Here are 14 crystals that contain chromium with their net spin moments per atom, calculated with rSCAN using VASP 6.6.1. Before these calculations, I relaxed the structures with PBE. Only the mean atomic mass is not a result of the calculations, since it follows from the formula.

| crystal | structure | mean atomic mass (u) | net moment per atom (μB) |
|---|---|---|---|
| SrCaCr2Bi4 | P4mm | 133.45 | 0.99 |
| Hf2CrN3 | I4/mmm | 75.17 | 0.50 |
| Hf4TiCrN6 | Cmmm | 74.82 | 0.28 |
| Li2CrTe2 | P-4m2 | 64.22 | 0.80 |
| CrSbN | P4/nmm | 62.59 | 0.18 |
| CrInCN | P4/mmm | 48.21 | 0.62 |
| Cr4InCuS8 | F-43m | 45.92 | 0.86 |
| La2CrAlO6 | R-3 | 45.28 | 0.30 |
| Cr4AlCuS8 | F-43m | 39.64 | 0.86 |
| CrCoCl2F2 | Cmmm | 36.64 | 0.17 |
| VCrO4 | Cmcm | 27.82 | 0.50 |
| VCrO4 | Imma | 27.82 | 0.50 |
| NaCrO2 | R-3m | 26.75 | 0.75 |
| K2NaCrF6 | Fm-3m | 26.72 | 0.30 |

Looking at net spin moment per atom, SrCaCr2Bi4 comes out highest at 0.99 μB and CrCoCl2F2 lowest at 0.17 μB. No clear link shows up between the net spin moment per atom and the mean atomic mass in this set.